This table lists the band gap, surface energy and mean nearest-neighbour distance of 10 films with (110) faces that contain nitrogen. The values were calculated with PBEsol in GPAW.

```
crystal	crystal structure	film	band gap (eV)	surface energy (J/m²)	mean nearest-neighbour distance (Å)
NaNO2(110)	Imm2	5.9 Å	2.728	0.1	1.544
Ge2N2O(110)	Cmc2_1	9.8 Å	1.980	1.4	1.792
Ca3BN3(110)	P4/mmm	5.0 Å	0.905	0.7	1.869
LaVN2F2(110)	Imma	10.7 Å	1.470	0.6	1.873
CrN(110)	rock salt	4.3 Å	0.000	2.3	1.985
ScAlN2(110)	P4/mmm	8.6 Å	1.276	1.2	2.067
ZrTiN2(110)	P4/mmm	4.4 Å	0.000	1.6	2.102
HfTiN2(110)	P4/mmm	4.4 Å	0.000	1.6	2.111
ZrHfNbN3(110)	I4mm	6.7 Å	0.000	1.7	2.160
ScInN2(110)	P4/mmm	6.8 Å	0.000	1.1	2.226
```

- The table spans values of the mean nearest-neighbour distance from 1.544 Å to 2.226 Å. The top value is found for ScInN2(110). The bottom value is found for NaNO2(110).
- Crystals with a larger band gap tend to have a smaller mean nearest-neighbour distance. This is a general trend and not a strict rule.
- One exception can be seen when LaVN2F2(110) is compared with Ca3BN3(110). LaVN2F2(110) has the larger band gap, 1.470 eV against 0.905 eV. But its mean nearest-neighbour distance is larger, 1.873 Å against 1.869 Å.